This page collects the band gap, mean nearest-neighbour distance, bulk modulus and maximum zone-centre phonon frequency without LO shift of 12 crystals of four elements, as calculated with PBE in VASP.

| crystal | structure | band gap (eV) | mean nearest-neighbour distance (Å) | bulk modulus (GPa) | max. phonon at Γ, no LO shift (cm⁻¹) |
|---|---|---|---|---|---|
| Zr2TaNbN4 | P-6m2 | 0.000 | 2.23 | 282 | 637 |
| Sc2AlInN4 | Cmmm | 0.932 | 2.18 | 193 | 640 |
| TiAl2PbO6 | P4/mmm | 0.527 | 1.99 | 184 | 861 |
| AlBPN | P3m1 | 1.302 | 1.78 | 165 | 827 |
| ScInSi2O7 | C2 | 3.477 | 1.73 | 154 | 1107 |
| Sr2HfSnO6 | P4/m | 3.243 | 2.19 | 148 | 743 |
| Zr2Rh2BiSb | R3m | 1.066 | 2.73 | 130 | 209 |
| YAlIn2N4 | Cm | 0.671 | 2.06 | 128 | 620 |
| Y2Pt2SbAs | R3m | 0.000 | 2.79 | 100 | 197 |
| HgSnAsN | P3m1 | 0.000 | 2.30 | 56 | 520 |
| Zn2Hg3Te4Se | Cm | 0.000 | 2.69 | 39 | 170 |
| Mg3Zn2CdTe6 | P3m1 | 1.069 | 2.75 | 37 | 274 |

The bulk modulus is highest for Zr2TaNbN4 and lowest for Mg3Zn2CdTe6, at 282 GPa and 37 GPa respectively. There is a general tendency here: where the maximum zone-centre phonon frequency without LO shift is higher, the bulk modulus is usually higher as well.

Comparing ScInSi2O7 and Zr2TaNbN4 shows an exception. The maximum zone-centre phonon frequency without LO shift is higher for ScInSi2O7 (1107 cm⁻¹) than for Zr2TaNbN4 (637 cm⁻¹). The bulk modulus, however, is lower for ScInSi2O7 (154 GPa) than for Zr2TaNbN4 (282 GPa). The same happens with AlBPN and Sc2AlInN4: AlBPN has the higher maximum zone-centre phonon frequency without LO shift (827 cm⁻¹ vs 640 cm⁻¹), while its bulk modulus (165 GPa) is lower than that of Sc2AlInN4 (193 GPa). These results say nothing about whether every crystal here can actually be made. Some are known only from calculations.